# Point defects in crystals that contain magnesium, calculated gap between filled and empty levels, outward shift of the neighbours and maximum shift of a host atom

The gap between filled and empty levels, outward shift of the neighbours and maximum shift of a host atom of 15 point defects in crystals that contain magnesium were calculated with r2SCAN, using VASP, and are given in the table.

| crystal | crystal structure | defect | gap between filled and empty levels (eV) | mean outward shift of neighbours (Å) | max. shift of a host atom (Å) |
|---|---|---|---|---|---|
| SrMg2Bi2 | P-3m1 | Mg-on-Sr antisite, cell of 30 atoms | 0.7 | −0.1 | 0.13 |
| Mg2Hf3O8 | P6_3mc | Mg vacancy (4-fold site), cell of 25 atoms | 1.0 | 0.2 | 0.25 |
| MgSn2Pb3Se6 | P3m1 | Sn vacancy (site 1 of 2), cell of 35 atoms | 0.0 | 0.1 | 0.14 |
| MgCr2O4 | spinel | Cr-on-Mg antisite, cell of 28 atoms | 0.0 | 0.0 | 0.04 |
| MgAlInO4 | Imma | In vacancy, cell of 27 atoms | 0.0 | 0.1 | 0.11 |
| Mg2Si | antifluorite | Mg vacancy, cell of 23 atoms | 0.0 | 0.0 | 0.13 |
| Mg2Pb2Se3S | Cm | S vacancy (next to 3 Mg and 3 Pb), cell of 31 atoms | 0.7 | 0.1 | 0.57 |
| MgZn4CdO6 | P3m1 | Mg-on-Zn antisite (site 4 of 4), cell of 36 atoms | 0.7 | 0.0 | 0.03 |
| MgMnO2 | C2/m | Mn-on-Mg antisite, cell of 32 atoms | 2.1 | 0.1 | 0.06 |
| MgSe | wurtzite | Mg vacancy, cell of 35 atoms | 0.0 | 0.0 | 0.05 |
| MgSiP2O8 | Amm2 | P vacancy (site 1 of 2), cell of 23 atoms | 0.0 | −0.1 | 0.65 |
| MgZnCd2O4 | Pm | Zn-on-Cd antisite (site 2 of 2), cell of 32 atoms | 1.0 | −0.2 | 0.23 |
| Mg3Zn3SeS5 | P3m1 | Se-on-S antisite (site 5 of 5), cell of 36 atoms | 2.5 | 0.1 | 0.10 |
| Mg2SiGeN4 | I-4 | Si vacancy, cell of 39 atoms | 1.0 | 0.4 | 0.36 |
| Mg4ZnO5 | C2/m | O vacancy (next to 4 Mg and 2 Zn), cell of 29 atoms | 3.4 | 0.0 | 0.33 |

The P vacancy in MgSiP2O8 has the largest maximum shift of a host atom at 0.65 Å. The Mg-on-Zn antisite in MgZn4CdO6 has the smallest maximum shift of a host atom at 0.03 Å. Between gap between filled and empty levels and maximum shift of a host atom the table shows no evident link. For the 3 crystals that contain silicon, mean maximum shift of a host atom is 0.38 Å. For all others it is 0.17 Å.